### Crystals of three elements: calculated effective electron mass, elastic constant C11, transverse speed of sound and maximum zone-centre phonon frequency without LO shift

For this part of the work we calculated the effective electron mass, elastic constant C11, transverse speed of sound and maximum zone-centre phonon frequency without LO shift of 17 crystals of three elements, using PBE as implemented in VASP 6.6.1, and the results are collected in the table below.

| crystal | structure | electron mass (mₑ) | C11 (GPa) | transverse speed of sound (km/s) | max. phonon at Γ, no LO shift (cm⁻¹) |
|---|---|---|---|---|---|
| Al2CdTe4 | spinel | 0.05 | 58 | 1.86 | 307.43 |
| Zn5Te3Se2 | I-4m2 | 0.08 | 86 | 2.12 | 211.00 |
| Zn2CdS3 | P3m1 | 0.15 | 100 | 2.46 | 323.72 |
| Mg2AsI | R3m | 0.16 | 53 | 1.58 | 338.13 |
| YBiO4 | I4_1/amd | 0.23 | 169 | 1.89 | 660.22 |
| K6ZnTe4 | P6_3mc | 0.27 | 28 | 1.58 | 148.80 |
| Si3SnC4 | R3m | 0.31 | 394 | 5.71 | 888.79 |
| Mg4HfN4 | P-43m | 0.35 | 236 | 4.02 | 657.58 |
| MgSiO3 | R32 | 0.38 | 358 | 5.69 | 801.39 |
| Cs3IBr2 | P-6m2 | 0.39 | 13 | 1.08 | 90.17 |
| CsTlI2 | P-3m1 | 0.40 | 14 | 0.97 | 63.89 |
| BaBe3O4 | P-62c | 0.48 | 264 | 4.22 | 915.11 |
| TiSiC2 | P-4m2 | 0.51 | 345 | 4.21 | 747.10 |
| Sc4InN5 | I4/m | 0.56 | 347 | 5.07 | 534.37 |
| SrTiO3 | R3m | 0.82 | 267 | 3.40 | 543.03 |
| ScAlN2 | P3m1 | 1.10 | 261 | 4.48 | 656.40 |
| Ca3PbF8 | Pm-3m | 1.11 | 136 | 2.69 | 378.25 |

On the whole, crystals with a higher transverse speed of sound also tend to have a higher elastic constant C11, although the trend is not without exceptions. Against this trend, Zn2CdS3 combines a higher transverse speed of sound than YBiO4 (2.46 km/s versus 1.89 km/s) with an elastic constant C11 that is lower (100 GPa versus 169 GPa). With a transverse speed of sound of 4.48 km/s against 4.21 km/s for TiSiC2, ScAlN2 too has the higher transverse speed of sound of its pair, and yet its elastic constant C11, at 261 GPa, is lower than the 345 GPa found for TiSiC2. The mean transverse speed of sound of the 3 crystals that contain silicon is 5.20 km/s. The crystals that remain have a mean transverse speed of sound of 2.67 km/s.